Computed minimum direct gaps of crystals that contain phosphorus

Using HISS within the unnamed code, we calculated the minimum direct gaps of 10 crystals that contain phosphorus. The results are collected in the table. The crystal structures were relaxed beforehand with r2SCAN. The mean atomic mass is fixed by the chemical formula and therefore does not depend on the calculations.

| crystal | structure | minimum direct gap (eV) | mean atomic mass (u) |
|---|---|---|---|
| Al3GaP2N2 | P3m1 | 0.5 | 30.1 |
| RhP2 | P2_1/c | 1.3 | 55.0 |
| Al2PN | Pmn2_1 | 1.6 | 24.7 |
| MgCdSn2P4 | I-4 | 2.1 | 62.3 |
| CdGeP2 | I-42d | 2.1 | 61.7 |
| MgCdGe2P4 | I-4 | 2.4 | 50.7 |
| AlIn2P3 | P3m1 | 2.4 | 58.3 |
| GaB2P3 | P3m1 | 2.5 | 30.7 |
| ZnP2 | Pna2_1 | 2.9 | 42.4 |
| Al7As6P | R3m | 3.3 | 47.8 |

Of all entries, Al7As6P shows the largest minimum direct gap, 3.3 eV, whereas the minimum direct gap of Al3GaP2N2, 0.5 eV, is the smallest. A comparison of the mean atomic mass with the minimum direct gap yields no discernible pattern across this set. A similar mean atomic mass does not imply a similar minimum direct gap, as the case of Al3GaP2N2 (30.1 u, 0.5 eV) and GaB2P3 (30.7 u, 2.5 eV) shows.